We begin with a table of 10 crystals that contain manganese. It shows the shear modulus, minimum optical phonon frequency, bulk modulus and density of each crystal, calculated in MACE with MACE-MPA-0.

```
crystal	shear modulus (GPa)	min. optical phonon at Γ (cm⁻¹)	bulk modulus (GPa)	density (g/cm³)
MnB2 (P6/mmm)	169.76	384.0	247	5.9
MnFeB2 (Pmn2_1)	181.05	188.9	208	7.0
MnCoNiRu (Pmmm)	112.20	168.1	192	9.4
MnFeCoPd (P4mm)	52.51	128.8	134	8.7
Mn2PdPt (Pmmm)	50.64	104.3	168	11.3
Mn2GaTlNi4 (R-3m)	38.33	83.5	127	9.5
Ti2VMn2Zn3 (Amm2)	47.68	68.3	104	6.6
CsMn2B2 (I4/mmm)	26.01	38.0	39	4.6
VMn3O8 (Pmmm)	75.34	-53.1	135	4.7
SrMn2O4 (Fddd)	35.93	-71.5	84	4.6
```

When we compare bulk modulus and shear modulus, we find that the two tend to rise together: a higher bulk modulus mostly goes with a higher shear modulus. The trend does not hold for MnB2 and MnFeB2. Although the bulk modulus of MnB2 is higher (247 GPa compared with 208 GPa), its shear modulus of 169.76 GPa is lower than the 181.05 GPa of MnFeB2.

The table lists phonon frequencies, and by convention an imaginary frequency is written as a negative number. When one appears, we conclude that the structure, in this form, is not stable. Whether all of these crystals can be made is a question that calculations of this kind do not answer. Some of them exist only on paper.